Calculations with rev-vdW-DF2 in CP2K gave elastic constant C12, elastic constant C33 and formation energy for 8 crystals that contain indium. The table collects the results.

| crystal | structure | C12 (GPa) | C33 (GPa) | formation energy (eV/atom) |
|---|---|---|---|---|
| InTe | P6_3/mmc | 16 | 30.2 | -0.398 |
| ScInN2 | P3m1 | 115 | 161.2 | -0.900 |
| ScInN2 | R-3m | 106 | 343.8 | -0.991 |
| InSe | P6_3/mmc | 20 | 36.1 | -0.495 |
| InS | P6_3/mmc | 24 | 38.6 | -0.623 |
| InSe | R3m | 19 | 33.2 | -0.497 |
| InN | wurtzite | 97 | 210.3 | -0.023 |
| YAl2InN4 | P-42m | 123 | 212.0 | -1.053 |

In most pairs of crystals, the one with the higher elastic constant C12 has the lower formation energy. One exception is InN. Its elastic constant C12 of 97 GPa exceeds the 19 GPa of InSe (R3m). Its formation energy, -0.023 eV/atom, is nevertheless higher than the -0.497 eV/atom of InSe (R3m). The formation energy ranges from -1.053 eV/atom for YAl2InN4 to -0.023 eV/atom for InN. One element moves down its group in InS -0.623 eV/atom, InSe (P6_3/mmc) -0.495 eV/atom, InTe -0.398 eV/atom. The formation energy climbs at every step.